For 7 films that contain nickel we calculated the mean nearest-neighbour distance and surface energy with PET-OMat-S, using UPET. The results are collected in the table below.

| crystal | crystal structure | film | mean nearest-neighbour distance (Å) | surface energy (J/m²) |
|---|---|---|---|---|
| MgNiBi(110) | half-Heusler | 6.7 Å | 2.624 | 0.798 |
| Y2AlNi2(100) | Immm | 4.1 Å | 2.509 | 1.259 |
| NiSb2(100) | Pnnm | 13.1 Å | 2.505 | 0.973 |
| CoNiCu(010) | Imm2 | 9.0 Å | 2.453 | 2.175 |
| Co2Ni(110) | I4/mmm | 5.2 Å | 2.434 | 2.548 |
| Ni2Cu(11-20) | CdI2 type | 3.8 Å | 2.382 | 2.216 |
| TiNiGe(100) | Pnma | 9.3 Å | 2.378 | 1.945 |

In most rows, a higher surface energy is paired with a smaller mean nearest-neighbour distance. Treat this as a tendency, not a rule. Co2Ni(110) and TiNiGe(100) go against this tendency. The surface energy of Co2Ni(110) (2.548 J/m²) is higher than that of TiNiGe(100) (1.945 J/m²), yet its mean nearest-neighbour distance (2.434 Å) is larger than the mean nearest-neighbour distance of TiNiGe(100) (2.378 Å). The mean nearest-neighbour distance spans a range from 2.378 Å for TiNiGe(100) up to 2.624 Å for MgNiBi(110).